The table below gives calculated band gap and effective electron mass for 6 crystals that contain zinc, obtained with optB88-vdW as implemented in VASP 6.6.1. Before these calculations, all geometries had been optimised using PBE. Unlike the other columns, the mean atomic mass comes straight from the composition and involves no calculation of the crystal.

| crystal | band gap (eV) | mean atomic mass (u) | electron mass (mₑ) |
|---|---|---|---|
| MgZn2Cd2Te5 (R3m) | 0.664 | 102 | 0.07 |
| Zn5CdSe3S3 (P3m1) | 1.029 | 64 | 0.11 |
| MgZn2Cd2S5 (R3m) | 1.333 | 54 | 0.16 |
| Li2ZnSnS4 (I-4) | 2.081 | 41 | 0.36 |
| Li2ZnSnS4 (I-42m) | 1.682 | 41 | 0.26 |
| ZnSiO3 (Pmn2_1) | 2.621 | 28 | 0.42 |

At 0.42 mₑ, the effective electron mass of ZnSiO3 is the largest in the table, whereas that of MgZn2Cd2Te5, at 0.07 mₑ, is the smallest. Sorted by band gap, the crystals fall in exactly the same order as when sorted by effective electron mass, with no exceptions. Averaged over the 3 entries that contain cadmium, the effective electron mass is 0.11 mₑ, compared with 0.35 mₑ for the rest.